Using rVV10 in the unnamed code, we calculated the densities of states near the Fermi level of 7 crystals that contain carbon, which the table below summarizes. Prior to these calculations, the structures were relaxed with PBEsol. Unlike the other columns, the mean atomic mass is derived from the formula rather than calculated.

```
crystal	DOS within 0.2 eV of the Fermi level (states/eV per atom)	mean atomic mass (u)
ScFeBC (P4mm)	0.556	30.9
HfNb3CN3 (Amm2)	0.311	63.9
HfTa3CN3 (Amm2)	0.293	96.9
ScMnBC (P4mm)	0.669	30.7
ScCoBC (P4mm)	0.578	31.7
HfTi3CN3 (Amm2)	0.345	47.0
Zr3HfCN3 (Amm2)	0.267	63.3
```

The density of states near the Fermi level spans from 0.267 states/eV per atom for Zr3HfCN3 to 0.669 states/eV per atom for ScMnBC. Where the mean atomic mass is higher, the density of states near the Fermi level is usually lower.

The trend does not hold for HfNb3CN3 and Zr3HfCN3. Although the mean atomic mass of HfNb3CN3 is higher (63.9 u compared with 63.3 u), its density of states near the Fermi level is higher, at 0.311 states/eV per atom against 0.267 states/eV per atom. Crystals that contain boron, 3 in number, have a mean density of states near the Fermi level of 0.601 states/eV per atom, whereas the others have one of 0.304 states/eV per atom.

Some of these crystals exist only on paper, and calculations of this kind cannot show whether all of them can be made.